## Table of density and mean nearest-neighbour distance for crystals of space group P-3m1

The following table holds the density and mean nearest-neighbour distance of 8 crystals of space group P-3m1. The values come from calculations in VASP with LDA.

```
crystal   density (g/cm³)  mean nearest-neighbour distance (Å)
Li13Ge5              2.97                                 2.56
SiGe                 4.00                                 2.38
SrZn2As2             5.78                                 2.61
HfSeS                7.30                                 2.57
Ag5AuSn6             9.20                                 2.77
CdPt2Se3            10.24                                 2.51
ZnPt2Se3            10.25                                 2.48
HgPt2Se3            11.32                                 2.51
```

Within this table, knowing the mean nearest-neighbour distance of a crystal does not indicate its density. Ag5AuSn6 shows the largest mean nearest-neighbour distance in the table, 2.77 Å. The smallest mean nearest-neighbour distance, 2.38 Å, belongs to SiGe. The mean nearest-neighbour distance of Li13Ge5, 2.56 Å, is close to that of HfSeS, 2.57 Å. Their densities differ clearly: 2.97 g/cm³ against 7.30 g/cm³.